Entries: 12 point defects in crystals that contain nitrogen. For each, outward shift of the neighbours and maximum shift of a host atom as calculated with PET-MAD-S 1.6 (UPET).

```
crystal     crystal structure                                                               defect  mean outward shift of neighbours (Å)  max. shift of a host atom (Å)
Hf3ZnN                   Cmcm                          Hf vacancy (14-fold site), cell of 29 atoms                                  0.08                           0.22
Ta2Mo2CN3                P3m1                            N vacancy (site 1 of 3), cell of 31 atoms                                  0.01                           0.12
ZrHf2Ti2N5               C2/m            N vacancy (next to 3 Hf, 2 Ti and 1 Zr), cell of 29 atoms                                  0.01                           0.05
TaNbN                    P31m                            N vacancy (site 1 of 2), cell of 26 atoms                                  0.01                           0.02
HfN                 rock salt                                         Hf vacancy, cell of 31 atoms                                  0.05                           0.06
HfTiCN                    R3m                                  Hf-on-Ti antisite, cell of 28 atoms                                  0.04                           0.04
ZrHf3N4                P4/mmm                  N vacancy (next to 5 Hf and 1 Zr), cell of 31 atoms                                  0.00                           0.04
ScInN2                   R-3m                                  Sc-on-In antisite, cell of 28 atoms                                 −0.04                           0.05
Hf2TiN3                 P-3m1                            N vacancy (site 1 of 4), cell of 47 atoms                                  0.08                           0.08
AlGaAsN                  P3m1                                          N vacancy, cell of 35 atoms                                 −0.49                           0.49
ZrHf2CN2                 Imm2  Zr vacancy, −1% biaxial strain in the (001) plane, cell of 29 atoms                                  0.07                           0.10
Zr8CN7                   C2/m                           Zr vacancy (site 2 of 4), cell of 31 atoms                                  0.10                           0.11
```

Outward shift of the neighbours versus maximum shift of a host atom: no discernible pattern. The Zr vacancy in Zr8CN7 has the largest outward shift of the neighbours in the table, 0.10 Å. The N vacancy in AlGaAsN has the smallest, −0.49 Å.